**Minimum direct gap and volume per atom for a set of crystals with the antifluorite structure**

Calculated minimum direct gap and volume per atom are given for 6 crystals with the antifluorite structure. The calculations used rSCAN and were run in GPAW. The column of mean atomic mass is included for reference and is determined by composition alone.

<table>
<tr><th>crystal</th><th>minimum direct gap (eV)</th><th>mean atomic mass (u)</th><th>volume per atom (Å³)</th></tr>
<tr><td>Li2Te</td><td>3.70</td><td>47.2</td><td>23.21</td></tr>
<tr><td>Na2Te</td><td>2.55</td><td>57.9</td><td>32.37</td></tr>
<tr><td>Rb2S</td><td>2.68</td><td>67.7</td><td>39.00</td></tr>
<tr><td>K2Te</td><td>2.55</td><td>68.6</td><td>45.54</td></tr>
<tr><td>K2Pt</td><td>1.59</td><td>91.1</td><td>36.02</td></tr>
<tr><td>Rb2Te</td><td>2.39</td><td>99.5</td><td>52.23</td></tr>
</table>

There is a tendency for the mean atomic mass to be higher in crystals whose volume per atom is larger, with some exceptions. Rb2S and K2Pt do not follow this tendency. Rb2S has the larger volume per atom (39.00 Å³ against 36.02 Å³), but its mean atomic mass (67.7 u) is lower than that of K2Pt (91.1 u).